### Table of lattice parameter a and density for crystals of space group Pn-3m

This table collects calculated lattice parameter a and density for 6 crystals of space group Pn-3m, obtained with WC in Quantum ESPRESSO 7.5.

```
crystal  a (Å)  density (g/cm³)
Ag2Se     5.60              5.6
SiC2N4    6.68              1.2
Cu2Se     5.13              5.1
Ag2O      4.71              7.4
GeC2N4    6.88              1.6
Au2O      4.69             13.2
```

A higher density mostly goes with a smaller lattice parameter a in this table. The tendency does not hold for Ag2Se and Cu2Se. Although Ag2Se has a higher density, 5.6 g/cm³ against 5.1 g/cm³, its lattice parameter a of 5.60 Å is larger than the 5.13 Å of Cu2Se. Among these crystals, the density is highest for Au2O (13.2 g/cm³) and lowest for SiC2N4 (1.2 g/cm³).